### Data set: crystals of four elements and their maximum atomic spin moments

This exercise uses calculated data for 14 crystals of four elements. The table gives maximum atomic spin moments, obtained with r2SCAN+rVV10 in VASP 6.6.1. All crystal structures had been optimized with rev-vdW-DF2 before the calculations. One column is not a calculated result. The mean atomic mass follows from the formula of each crystal.

| crystal | max. spin moment of an atom (μB) | mean atomic mass (u) |
|---|---|---|
| MnBi2Te2Se2 (R3m) | 4.387 | 126.58 |
| V2WMoTe8 (P-6m2) | 1.202 | 116.87 |
| VGe2SbTe5 (P3m1) | 2.316 | 106.22 |
| VMoTe3Se (P3m1) | 1.151 | 101.44 |
| HfVPtSe6 (P3m1) | 1.605 | 99.82 |
| ZrVPtSe6 (P3m1) | 1.617 | 90.12 |
| Zr2HfVSe8 (P2/m) | 1.486 | 86.97 |
| VMoSnSe6 (P3m1) | 1.478 | 82.16 |
| VGe2SbSe5 (P3m1) | 2.164 | 79.20 |
| Cr2PIBr2 (Pmm2) | 3.418 | 70.28 |
| ZrHfVS6 (P3m1) | 1.333 | 57.00 |
| V2WMoS8 (P-6m2) | 0.995 | 53.18 |
| VGe2SbS5 (P3m1) | 2.090 | 53.14 |
| ZrNbVS6 (P3m1) | 1.306 | 47.49 |

Does the mean atomic mass follow the maximum atomic spin moment? For these crystals, no clear pattern emerges. Consider only the 4 crystals that contain molybdenum. Their mean maximum atomic spin moment comes to 1.206 μB. The remaining crystals give a mean of 2.172 μB.